For 9 crystals of two elements, the density and density of states at the Fermi level listed in the table are results of calculations carried out with the unnamed code at the PBEsol level. Mean atomic masses are included for reference and follow from the formulas rather than from any calculation.

| crystal | structure | mean atomic mass (u) | density (g/cm³) | DOS at the Fermi level (states/eV per atom) |
|---|---|---|---|---|
| AlP | rock salt | 28.98 | 3.0 | 0.3 |
| AgSi4 | Fmmm | 44.04 | 4.2 | 0.3 |
| TiC | P6_3mc | 29.94 | 4.3 | 0.1 |
| Zr3S | R-3c | 76.43 | 6.0 | 0.5 |
| Ti3Sn | Cu3Au type | 65.58 | 6.3 | 1.2 |
| Cd4N | Pm-3m | 92.73 | 8.0 | 0.5 |
| Mn3Fe | Cu3Au type | 55.16 | 8.9 | 1.3 |
| NiCu | WC type | 61.12 | 9.4 | 0.8 |
| InBi | R-3m | 161.90 | 9.4 | 0.6 |

The highest density of states at the Fermi level in the set belongs to Mn3Fe (1.3 states/eV per atom), and the lowest to TiC (0.1 states/eV per atom). On the whole, the density and the density of states at the Fermi level rise together: where the density is higher, the density of states at the Fermi level is usually higher too. One departure from the trend concerns InBi and Ti3Sn. Although the density of InBi is higher, at 9.4 g/cm³ compared with 6.3 g/cm³, its density of states at the Fermi level is lower, 0.6 states/eV per atom against 1.2 states/eV per atom.